**Table of densities of states near the Fermi level for crystals of space group C2/m**

The following table reports calculated densities of states near the Fermi level for 6 crystals of space group C2/m. The calculations were made with PBEsol, and Quantum ESPRESSO was used throughout. Structural relaxation preceded these calculations and was carried out with PBE. It should be understood that the mean atomic mass follows from the formula and is not a calculated result.

```
crystal	DOS within 0.2 eV of the Fermi level (states/eV per atom)	mean atomic mass (u)
Hf2V2WMo	1.2	123
AlBP2	0.3	25
NiCu2	0.6	62
IrTe2	0.2	149
MgZn2Hg2O5	0.1	64
ScBP2	0.3	29
```

At the upper end of the range in density of states near the Fermi level stands Hf2V2WMo, with 1.2 states/eV per atom. At the lower end stands MgZn2Hg2O5, with 0.1 states/eV per atom. No clear relation between the density of states near the Fermi level and the mean atomic mass can be discerned in this table.